# Table of density, volume per atom and minimum direct gap for crystals that contain platinum

The table below lists the density, volume per atom and minimum direct gap of 7 crystals that contain platinum, which we calculate with r2SCAN+rVV10 in VASP 6.6.1. We take the mean atomic mass from the formula, not from the calculations.

| crystal | density (g/cm³) | volume per atom (Å³) | minimum direct gap (eV) | mean atomic mass (u) |
|---|---|---|---|---|
| PtO2 (CdI2 type) | 11.04 | 11.38 | 2.229 | 75.69 |
| PtSe (P4_2/mmc) | 10.61 | 21.44 | 0.284 | 137.03 |
| PtS (P4_2/mmc) | 10.19 | 18.50 | 0.707 | 113.57 |
| HfPtS4 (P-3m1) | 6.74 | 20.60 | 1.596 | 83.64 |
| PtSnSe2S2 (P3m1) | 6.63 | 22.37 | 1.526 | 89.31 |
| PtSn3Se8 (P-3m1) | 6.52 | 25.09 | 1.230 | 98.58 |
| PtSn4Se10 (P-3m1) | 6.38 | 25.33 | 1.215 | 97.31 |

The table places PtSn4Se10 at one end of the volume per atom range, with 25.33 Å³, and PtO2 at the other, with 11.38 Å³. As a rule, where the density is higher, the volume per atom is smaller. Compare PtSe with PtS: PtSe has the higher density, 10.61 g/cm³ against 10.19 g/cm³, while its volume per atom of 21.44 Å³ is larger than the 18.50 Å³ of PtS. With a mean atomic mass of 137.03 u against 113.57 u, PtSe packs more mass into each atom's volume than PtS does. That is why it is denser even with the larger volume per atom. A mean volume per atom of 23.56 Å³ holds for the 4 crystals that contain selenium, against 16.83 Å³ for the remaining ones.